Computed density of states near the Fermi level and formation energy of crystals of space group P3m1 that contain carbon

Calculations with rev-vdW-DF2 in CP2K 2026.2 supply the density of states near the Fermi level and formation energy of 19 crystals of space group P3m1 that contain carbon, and the table collects the results.

```
crystal     DOS within 0.2 eV of the Fermi level (states/eV per atom)  formation energy (eV/atom)
HfNbCN                                                          0.165                       −1.28
Si3Ge2PbC2                                                      0.187                        0.25
HfTaCN                                                          0.191                       −1.32
Si5GeC4                                                         0.193                       −0.04
Si3Ge2SnC2                                                      0.202                        0.23
SiGe5C2                                                         0.208                        0.50
TaSiC2                                                          0.212                       −0.07
GePb5C4                                                         0.214                        1.30
Ge5SnC2                                                         0.237                        0.42
Si2Ge2SnC                                                       0.263                        0.30
AlBTeC                                                          0.282                        0.48
AlBCS                                                           0.289                        0.07
ZrSi3Ge2C2                                                      0.369                        0.05
NbSi3SnC3                                                       0.457                        0.11
VMoC                                                            0.497                       −0.36
Hf2Ge2SnC                                                       0.507                        0.15
Ti2Ge2SnC                                                       0.567                        0.16
ZrMoCN                                                          0.726                       −0.55
TiMoCN                                                          0.905                       −0.69
```

For this set of crystals, the formation energy and the density of states near the Fermi level vary largely independently of one another.